# Calculated mean nearest-neighbour distance, electron affinity, ionisation energy and band gap of films that contain aluminium

Listed here are 8 films that contain aluminium with their mean nearest-neighbour distance, electron affinity, ionisation energy and band gap. The values come from calculations with PBEsol, run in Quantum ESPRESSO.

| crystal | crystal structure | film | mean nearest-neighbour distance (Å) | electron affinity (eV) | ionisation energy (eV) | band gap (eV) |
|---|---|---|---|---|---|---|
| Li5AlO4(010) | Pmmn | 6.4 Å | 1.8139 | 1.7 | 4.868 | 3.171 |
| AlN(110) | zinc blende | 9.3 Å | 1.8478 | 3.1 | 5.739 | 2.630 |
| ScAlN2(101) | I4_1/amd | 7.7 Å | 1.9713 | 2.1 | 3.413 | 1.347 |
| AlBN2(010) | Cm | 4.1 Å | 1.5665 | 3.6 | 4.911 | 1.274 |
| Ba9Al2GaN9(0001) | – | 8 Å, Al at the surface | 2.2068 | 2.3 | 2.949 | 0.635 |
| AlSb(110) | zinc blende | 17.5 Å | 2.6557 | 4.3 | 4.853 | 0.587 |
| Al2BAs3(010) | – | 11 Å, As at the surface | 2.2245 | 4.1 | 4.619 | 0.516 |
| Al7Sb2As5(110) | – | 14 Å, Sb at the surface | 2.4638 | 4.5 | 4.744 | 0.219 |

Of the crystals listed, Li5AlO4(010) has the largest band gap, 3.171 eV, and Al7Sb2As5(110) the smallest, 0.219 eV. The electron affinity and the band gap mostly move in opposite directions in this table. Compared with ScAlN2(101), AlN(110) has a larger electron affinity, 3.1 eV against 2.1 eV. Even so, its band gap of 2.630 eV is larger than that of ScAlN2(101), 1.347 eV.